**Comparing crystals of space group Cm by effective hole mass and minimum direct gap**

In this example, GPAW 26.7.0 and LDA were used to calculate the effective hole mass and minimum direct gap for 11 crystals of space group Cm, and the results are collected in the table below. The structures used here were relaxed beforehand with a different method, r2SCAN. Only the mean atomic mass is not calculated here. It is simply derived from the formula of each crystal.

| crystal | hole mass (mₑ) | minimum direct gap (eV) | mean atomic mass (u) |
|---|---|---|---|
| Ge4Sn3Te6Se | 0.20 | 0.4 | 106.52 |
| Zn3HgSe2S2 | 0.21 | 0.5 | 77.35 |
| Ga4As3P | 0.11 | 0.6 | 66.83 |
| Ge2Bi2Te3S2 | 0.53 | 0.6 | 112.24 |
| Ge5Te4S | 0.34 | 0.7 | 90.56 |
| MgSnS3 | 1.00 | 0.8 | 47.84 |
| MgZn3O4 | 0.66 | 1.3 | 35.56 |
| Al5GaAs5P | 0.22 | 1.5 | 50.85 |
| Al2InAsP2 | 0.24 | 1.6 | 50.94 |
| AlGa2P3 | 0.24 | 1.7 | 43.23 |
| GaAl3N4 | 0.70 | 3.6 | 25.84 |

A quick scan shows that the minimum direct gap ranges from 0.4 eV for Ge4Sn3Te6Se up to 3.6 eV for GaAl3N4. One trend stands out: when the minimum direct gap is larger, the mean atomic mass is in most cases lower. Exceptions do occur, such as Al2InAsP2 compared with MgSnS3. With 1.6 eV against 0.8 eV, Al2InAsP2 has the larger minimum direct gap, but its mean atomic mass (50.94 u) is higher than that of MgSnS3 (47.84 u). Here is another way to group the data. Taking only the 4 crystals that contain aluminium, the mean minimum direct gap is 2.1 eV. All the others give 0.7 eV.